Films that contain lanthanum: mean nearest-neighbour distance, density of states near the Fermi level and work function

Below you'll find mean nearest-neighbour distance, density of states near the Fermi level and work function for 16 films that contain lanthanum. These are calculated values. I used CP2K with LDA.

| crystal | crystal structure | film | mean nearest-neighbour distance (Å) | DOS within 0.2 eV of the Fermi level (states/eV per atom) | work function (eV) |
|---|---|---|---|---|---|
| La2Sc3S5(110) | – | 9 Å, La at the surface | 2.560 | 0.7 | 2.64 |
| La2GaCo2Si(100) | – | 8 Å, Ga at the surface | 2.438 | 0.8 | 3.24 |
| La2Ni2I(11-20) | P-6m2 | 8.1 Å | 2.690 | 1.1 | 3.26 |
| LaCoSi(100) | – | 8 Å, Si at the surface | 2.430 | 0.6 | 3.28 |
| La2Y(10-10) | – | 10 Å, Y at the surface | 3.485 | 2.0 | 3.52 |
| La3Cd4Hg2(11-20) | – | 8 Å, Cd at the surface | 3.015 | 0.9 | 3.95 |
| La2Al6NiCu(100) | – | 8 Å, Ni at the surface | 2.537 | 0.7 | 3.97 |
| LaNi2Ge2(100) | I4/mmm | 8.3 Å | 2.420 | 0.7 | 3.98 |
| La2Al6CoCu(100) | – | 8 Å, Co at the surface | 2.527 | 0.7 | 4.01 |
| LaNi2P2(100) | I4/mmm | 6.0 Å | 2.329 | 0.8 | 4.02 |
| La3Ga4Hg2(11-20) | – | 8 Å, Ga at the surface | 2.970 | 0.9 | 4.03 |
| LaAl3Cu(100) | – | 8 Å, Cu at the surface | 2.580 | 0.6 | 4.10 |
| LaHg2(11-20) | – | 8 Å, Hg at the surface | 3.042 | 0.9 | 4.11 |
| LaCo2B2(100) | I4/mmm | 7.1 Å | 2.102 | 0.8 | 4.24 |
| LaC2(001) | I4/mmm | 9.8 Å | 1.696 | 0.4 | 4.39 |
| LaB6(110) | Pm-3m | 5.8 Å | 1.855 | 0.4 | 5.21 |

- The mean nearest-neighbour distance ranges from 1.696 Å for LaC2(001) to 3.485 Å for La2Y(10-10).
- Crystals with a higher density of states near the Fermi level mostly have a larger mean nearest-neighbour distance as well. It's a tendency, not a rule.
- It doesn't hold for every pair. LaNi2P2(100) has a density of states near the Fermi level of 0.8 states/eV per atom and LaAl3Cu(100) one of 0.6 states/eV per atom. Still, the mean nearest-neighbour distance of LaNi2P2(100) (2.329 Å) is smaller than that of LaAl3Cu(100) (2.580 Å).